# Calculated density, volume per atom and maximum atomic spin moment of crystals that contain oxygen

This table gives calculated density, volume per atom and maximum atomic spin moment for 8 crystals that contain oxygen. The calculations used TM and were run in VASP 6.6.1. Mean atomic masses were taken from the formulas rather than calculated.

```
crystal           structure  density (g/cm³)  mean atomic mass (u)  volume per atom (Å³)  max. spin moment of an atom (μB)
SmCuO3     cubic perovskite            7.971                  52.4                 10.91                              5.04
Ba2FePbO6             Fm-3m            7.534                  63.4                 13.97                              2.77
SrMnWO6                P312            5.824                  46.9                 13.38                              2.73
SrRuO3     cubic perovskite            6.354                  47.3                 12.37                              1.38
Sr2TiRuO6             Fm-3m            5.763                  42.0                 12.11                              1.37
MgV2ZnO6               Amm2            3.390                  28.8                 14.08                              0.99
MgVO3                  Cmcm            2.926                  24.6                 13.99                              0.99
Ca2VO4               I4/mmm            3.860                  27.9                 11.99                              0.85
```

Crystals with a higher mean atomic mass tend to have a larger maximum atomic spin moment as well. Ba2FePbO6 and SmCuO3 run the other way. The mean atomic mass of Ba2FePbO6, at 63.4 u, is higher than the 52.4 u of SmCuO3, yet the maximum atomic spin moment of Ba2FePbO6 is smaller, at 2.77 μB against 5.04 μB. The largest maximum atomic spin moment belongs to SmCuO3 (5.04 μB), the smallest maximum atomic spin moment to Ca2VO4 (0.85 μB).